### Defect formation energy and gap between filled and empty levels of selenium vacancies

Below are the defect formation energy and gap between filled and empty levels of 9 selenium vacancies. All values were calculated with PBE+D3(BJ), using SIESTA 5.4.2.

```
crystal,crystal structure,defect,defect formation energy (eV),gap between filled and empty levels (eV)
Ga2In2Se3S,P3m1,"Se vacancy (site 3 of 3), cell of 31 atoms",3.0,0.217
Al4SeS3,P3m1,"Se vacancy, cell of 31 atoms",2.9,0.903
Bi3SbTe4Se2,R3m,"Se vacancy (site 1 of 2), cell of 29 atoms",1.8,0.186
Mg3HgSeS3,Pm,"Se vacancy, cell of 31 atoms",1.7,2.037
ZnPbTeSe,R3m,"Se vacancy, cell of 27 atoms",1.7,0.337
GaSe,R3m,"Se vacancy (site 1 of 2), cell of 27 atoms",1.5,0.553
Sn2SeS3,P3m1,"Se vacancy, +1% biaxial strain in the (0001) plane, cell of 23 atoms",1.5,0.092
SnSeS,P3m1,"Se vacancy (site 2 of 3), cell of 35 atoms",1.5,0.329
As2Se3,C2/m,"Se vacancy (site 3 of 3), cell of 29 atoms",1.3,0.490
```

In the table, the Se vacancy in Mg3HgSeS3 has the largest gap between filled and empty levels, at 2.037 eV, and the Se vacancy in Sn2SeS3 has the smallest gap between filled and empty levels, at 0.092 eV. Sorting by the gap between filled and empty levels does not give any clear pattern in the defect formation energy. The energies listed are those of neutral defects, where atoms are exchanged with the pure elements.